### Results for crystals that contain sulfur: band gaps

For 11 crystals that contain sulfur, the band gaps come from calculations with G0W0@PBE in VASP. The table collects them. The structures used here were relaxed with r2SCAN before these calculations were made. The mean atomic mass column is not computed. It is fixed by the chemical formula.

```
crystal    structure  band gap (eV)  mean atomic mass (u)
Li2ScAsS4       C2/m          2.308                 32.75
CaS        rock salt          4.238                 36.07
Li4Se3S         P3m1          1.315                 37.09
AlGaS3            Cc          3.667                 38.58
Na2Se2S       Cmc2_1          1.661                 47.20
CaHgSO        P6_3mc          1.553                 72.18
Zn4TeSe2S       P3m1          1.215                 72.39
Ge2TeS            Cm          0.434                 76.23
Cd2SeS         P-4m2          1.373                 83.96
YAgTeS          Pmm2          0.887                 89.11
Ge5Te4S           Cm          0.629                 90.56
```

The band gap ranges from 0.434 eV for Ge2TeS to 4.238 eV for CaS. As a tendency, the mean atomic mass is lower in crystals whose band gap is larger. Na2Se2S and Li4Se3S go against this. Na2Se2S has a larger band gap (1.661 eV against 1.315 eV), yet its mean atomic mass is higher (47.20 u against 37.09 u). Likewise, Cd2SeS and Zn4TeSe2S run against the tendency. For Cd2SeS, the band gap is 1.373 eV and the mean atomic mass is 83.96 u. For Zn4TeSe2S, the values are 1.215 eV and 72.39 u. So Cd2SeS has the larger band gap but the higher mean atomic mass. Of the crystals in the table, 4 contain tellurium. They average 0.791 eV in band gap. The remaining crystals average 2.302 eV.